We have now calculated the mean nearest-neighbour distance and formation energy for 20 crystals of two elements, using MACE-MPA-0 in MACE 0.3.16, and the results are collected in the table. Unlike the other columns, the mean atomic mass comes straight from the formula rather than from the calculations.

| crystal | structure | mean nearest-neighbour distance (Å) | formation energy (eV/atom) | mean atomic mass (u) |
|---|---|---|---|---|
| ZrV3 | Fm-3m | 2.7258 | 0.214 | 61.01 |
| InNi | R-3m | 2.6805 | 0.099 | 86.76 |
| Rh3Ru | Cu3Au type | 2.7113 | 0.043 | 102.45 |
| Si7Ge | Pm | 2.3702 | 0.005 | 33.65 |
| MgSb2 | I4/mcm | 2.9712 | −0.035 | 89.27 |
| CrAl5 | P6_322 | 2.7141 | −0.054 | 31.15 |
| ZrMn2 | P6_3/mmc | 2.6070 | −0.232 | 67.03 |
| YCu | Pnma | 2.7938 | −0.252 | 76.23 |
| HfGa | WC type | 2.9096 | −0.262 | 124.11 |
| LaNi5 | P6/mmm | 2.5299 | −0.279 | 72.06 |
| Na2Au | I4/mcm | 3.0074 | −0.286 | 80.98 |
| Al2Fe | P4/mmm | 2.4596 | −0.305 | 36.60 |
| Al5Rh | Amm2 | 2.6757 | −0.310 | 39.64 |
| TiC | P6_3mc | 2.0551 | −0.494 | 29.94 |
| NbO4 | P4/mcc | 1.7391 | −1.144 | 31.38 |
| GeO2 | fluorite | 2.0868 | −1.223 | 34.88 |
| Hf3N2 | R-3m | 2.2668 | −1.499 | 112.70 |
| SiO2 | P6_322 | 1.6197 | −2.978 | 20.03 |
| Ti3O5 | Cmcm | 1.9445 | −3.110 | 27.95 |
| Zr8O13 | R-3 | 2.0944 | −3.125 | 44.66 |

The formation energy is highest for ZrV3 and lowest for Zr8O13, with values of 0.214 eV/atom and −3.125 eV/atom. On the whole, the mean nearest-neighbour distance follows the formation energy upward, although some crystals may not fit the trend. A case that breaks the pattern is InNi next to Na2Au. Its formation energy is higher, 0.099 eV/atom compared with −0.286 eV/atom, and still its mean nearest-neighbour distance is smaller, 2.6805 Å compared with 3.0074 Å. If we take only the 5 crystals that contain oxygen, their mean formation energy is −2.316 eV/atom, while the rest of the table averages −0.243 eV/atom.